For 17 crystals that contain tungsten, the Young's modulus, volume per atom and density were calculated with PET-MAD-S 1.6. The calculations were done in UPET. The table shows the results.

| crystal | Young's modulus (GPa) | volume per atom (Å³) | density (g/cm³) |
|---|---|---|---|
| W2S3O3 (C2/m) | 90.3 | 20.773 | 5.115 |
| TiAl6W (Cmmm) | 244.5 | 15.118 | 5.404 |
| WSe3 (P6/mmm) | 67.6 | 31.193 | 5.600 |
| WSe3 (ReO3 type) | 62.2 | 29.224 | 5.977 |
| Ta2NbAl12W (Pmmm) | 240.0 | 15.441 | 6.469 |
| Ta2NbWS8 (P2/m) | 155.2 | 19.026 | 6.511 |
| Ti3Al2W (P4/mmm) | 149.5 | 16.076 | 6.566 |
| ZrHfTiWSi8 (P2) | 252.2 | 14.881 | 6.752 |
| SrW2O6 (C2/m) | 129.1 | 13.975 | 7.278 |
| WMo2Si6 (C222) | 334.6 | 13.263 | 7.571 |
| LiInW2O6 (Fm-3m) | 259.7 | 12.100 | 8.034 |
| HfTiW2O8 (Pmmm) | 248.4 | 11.349 | 8.804 |
| TiWCN (Cm) | 330.0 | 10.127 | 10.565 |
| Nb2WMo (Cmmm) | 168.4 | 16.867 | 11.459 |
| Hf4WC5 (Immm) | 407.6 | 11.922 | 13.341 |
| HfTaW2Mo2 (Imm2) | 207.1 | 17.420 | 14.601 |
| Ta2W2CN3 (Fmm2) | 446.0 | 10.574 | 15.382 |

When the Young's modulus is higher, the volume per atom is usually smaller. The trend does not hold for HfTaW2Mo2 and SrW2O6. HfTaW2Mo2 has a Young's modulus of 207.1 GPa, while SrW2O6 has 129.1 GPa. However, HfTaW2Mo2 has a volume per atom of 17.420 Å³, which is larger than the 13.975 Å³ of SrW2O6. A mean Young's modulus of 394.5 GPa is found for the 3 crystals that contain carbon. The remaining crystals give a mean of 186.3 GPa. The table spans values of the Young's modulus from 62.2 GPa to 446.0 GPa. The top value is found for Ta2W2CN3. The bottom value is found for WSe3 (ReO3 type).